For 8 gallium-doped crystals, the change in volume per atom and distance to the site's neighbours were calculated with PBE using GPAW 26.7.0, and the table gives the results.

```
crystal     crystal structure                      defect  change in volume (%)  mean distance to neighbours (Å)
LuInAu2               Heusler  Ga-doped, cell of 32 atoms                 -0.75                             2.93
YAl2              cubic Laves  Ga-doped, cell of 24 atoms                 -0.18                             2.80
Zr2AlAsTe2              P-4m2  Ga-doped, cell of 24 atoms                 -0.13                             2.80
SiGe3                      Cm  Ga-doped, cell of 32 atoms                  0.02                             2.45
Si2Ge3Sn                 P3m1  Ga-doped, cell of 36 atoms                  0.03                             2.50
Si3Ge4                    R3m  Ga-doped, cell of 42 atoms                  0.13                             2.45
Si                    diamond  Ga-doped, cell of 54 atoms                  0.37                             2.41
Si7Sn                   P-43m  Ga-doped, cell of 32 atoms                  0.53                             2.48
```

Where the change in volume per atom is larger, the distance to the site's neighbours is usually smaller. The tendency fails for Ga-doped Si7Sn and Ga-doped SiGe3. Although Ga-doped Si7Sn has the larger change in volume per atom, 0.53 % against 0.02 %, its distance to the site's neighbours of 2.48 Å is larger than the 2.45 Å of Ga-doped SiGe3.

For the rest of the table the mean distance to the site's neighbours is 2.84 Å, compared with 2.46 Å for the 5 crystals that contain silicon. Of all entries, Ga-doped LuInAu2 reaches the largest distance to the site's neighbours (2.93 Å) and Ga-doped Si the smallest (2.41 Å).